**Volume per atom, formation energy and maximum atomic spin moment in crystals that contain gallium**

Calculations with PBE+U in VASP gave the volume per atom, formation energy and maximum atomic spin moment of 18 crystals that contain gallium. The table shows the results. The mean atomic mass is not a calculated result. It follows from the formula.

| crystal | structure | volume per atom (Å³) | formation energy (eV/atom) | mean atomic mass (u) | max. spin moment of an atom (μB) |
|---|---|---|---|---|---|
| GdAlGa6Ag3 | R-3c | 19.1 | -0.18 | 84 | 6.94 |
| Eu2Ga5Ni12 | R-3m | 13.9 | -0.22 | 71 | 6.66 |
| Eu4Ga8In8Cu3 | P4/mmm | 22.6 | -0.26 | 99 | 6.71 |
| EuGa3Ni | Pm-3m | 18.4 | -0.36 | 84 | 6.69 |
| Gd5Ga2Ru3 | I2_13 | 22.9 | -0.43 | 123 | 6.95 |
| Gd3Ga8Cu3 | Immm | 18.2 | -0.46 | 87 | 6.96 |
| Ba4EuGa5Pb | Amm2 | 30.9 | -0.50 | 114 | 6.77 |
| GdAl3GaCo | Pmma | 17.2 | -0.51 | 61 | 6.92 |
| Gd4Ga6Ir7 | Im-3m | 17.9 | -0.70 | 141 | 6.89 |
| Gd4Ga2Pd4Si | C2/c | 20.7 | -0.82 | 111 | 6.98 |
| Cs2Ga2Co2O7 | C2/m | 23.4 | -1.71 | 49 | 2.92 |
| Gd3GaFeS7 | P6_3 | 20.7 | -1.75 | 68 | 6.87 |
| VGaAgO4 | Imma | 12.1 | -1.82 | 42 | 1.09 |
| CsMnGaO4 | Imm2 | 19.3 | -1.91 | 46 | 3.14 |
| CrGa2O5 | Cmcm | 11.3 | -2.11 | 34 | 2.13 |
| GaTl2NiF7 | Imma | 15.7 | -2.47 | 61 | 1.85 |
| Sr2MnGa3O8 | P2_1 | 15.0 | -2.52 | 41 | 3.79 |
| EuGa2B2O7 | Cmcm | 12.2 | -2.75 | 35 | 6.74 |

The maximum atomic spin moment is largest for Gd4Ga2Pd4Si, at 6.98 μB. It is smallest for VGaAgO4, at 1.09 μB. The mean atomic mass tends to follow the maximum atomic spin moment. When the maximum atomic spin moment is larger, the mean atomic mass is mostly higher. An exception is EuGa2B2O7. Its maximum atomic spin moment of 6.74 μB is larger than the 1.85 μB of GaTl2NiF7. Its mean atomic mass of 35 u is lower than the 61 u of GaTl2NiF7. With 6.94 μB and 6.89 μB, GdAlGa6Ag3 and Gd4Ga6Ir7 hardly differ in maximum atomic spin moment. In mean atomic mass they clearly do, with 84 u and 141 u. The mean maximum atomic spin moment is 3.30 μB for the 6 crystals that contain oxygen. It is 6.43 μB for the remaining ones.